Scope: 6 crystals that contain cadmium. Quantities: minimum direct gap and transverse speed of sound. All were calculated with PBEsol+D3(BJ) in VASP.

| crystal | structure | minimum direct gap (eV) | transverse speed of sound (km/s) |
|---|---|---|---|
| MgCdHgTe3 | P3m1 | 0.383 | 1.4 |
| MgCdHgSe3 | P3m1 | 0.264 | 1.5 |
| CdSe | wurtzite | 0.595 | 1.5 |
| ZnCd3Te4 | P-43m | 0.878 | 1.6 |
| ZnCd3Se4 | P-43m | 0.692 | 1.7 |
| ZnCd3S4 | P-43m | 1.274 | 2.0 |

- Crystals with a larger minimum direct gap mostly have a higher transverse speed of sound as well.
- An exception: MgCdHgTe3 has a larger minimum direct gap than MgCdHgSe3 (0.383 eV, 0.264 eV), but a lower transverse speed of sound (1.4 km/s, 1.5 km/s).
- Moving down the group in ZnCd3S4 2.0 km/s, ZnCd3Se4 1.7 km/s, ZnCd3Te4 1.6 km/s, the transverse speed of sound decreases every time.